A survey of Fermi velocity and density of states near the Fermi level in crystals of space group Cmmm

For 9 crystals of space group Cmmm we collect here the Fermi velocity and density of states near the Fermi level, obtained from calculations with LDA in VASP. These calculations start from structures previously relaxed with PBEsol. The mean atomic mass is not a result of the calculations. It follows directly from the chemical formula.

\begin{tabular}{lrrr}
\hline
crystal & mean Fermi velocity (×10⁵ m/s) & DOS within 0.2 eV of the Fermi level (states/eV per atom) & mean atomic mass (u) \\
\hline
WMo & 7.8 & 0.557 & 140 \\
TaMo & 7.2 & 0.645 & 138 \\
CoNiPt2 & 2.9 & 1.385 & 127 \\
VW & 5.2 & 0.837 & 117 \\
NbMo & 8.0 & 0.604 & 94 \\
MnCu3 & 4.0 & 0.512 & 61 \\
FeCo & 3.0 & 1.111 & 57 \\
MnFe3 & 2.9 & 1.209 & 56 \\
Ti2AlGa & 3.2 & 0.841 & 48 \\
\hline
\end{tabular}

Averaged over the 3 crystals that contain molybdenum, the Fermi velocity is 7.7 ×10⁵ m/s, compared with 3.5 ×10⁵ m/s for the remaining ones. The Fermi velocity and the density of states near the Fermi level broadly run against each other: where the Fermi velocity is higher, the density of states near the Fermi level is usually lower. Compare TaMo with MnCu3. Although TaMo has the higher Fermi velocity (7.2 ×10⁵ m/s versus 4.0 ×10⁵ m/s), its density of states near the Fermi level of 0.645 states/eV per atom is higher than that of MnCu3, which is 0.512 states/eV per atom.